## Degree of spin polarisation near the Fermi level, Fermi velocity and net spin moment per atom of crystals of the NiAs type

Calculations with PBEsol in FLEUR MaX-R8.1 were carried out for 7 crystals of the NiAs type, and the resulting degree of spin polarisation near the Fermi level, Fermi velocity and net spin moment per atom are tabulated below. Structures relaxed beforehand with PBE were used.

| crystal | degree of spin polarisation (%) | mean Fermi velocity (×10⁵ m/s) | net moment per atom (μB) |
|---|---|---|---|
| CrAs | 25.81 | 4.082 | 1.217 |
| MnSb | 8.86 | 4.040 | 1.566 |
| FeSi | 0.38 | 3.593 | 0.364 |
| MnP | 20.00 | 3.170 | 0.945 |
| FeAs | 36.81 | 3.022 | 0.517 |
| VSe | 56.35 | 2.239 | 1.106 |
| ErS | 96.26 | 0.259 | 1.093 |

- CrAs has the highest Fermi velocity of the table, 4.082 ×10⁵ m/s, and ErS the lowest, 0.259 ×10⁵ m/s.
- The degree of spin polarisation near the Fermi level mostly decreases as the Fermi velocity increases.
- CrAs does not follow this tendency. Compared with FeSi, it has the higher Fermi velocity (4.082 ×10⁵ m/s against 3.593 ×10⁵ m/s), but the higher degree of spin polarisation near the Fermi level (25.81 % against 0.38 %).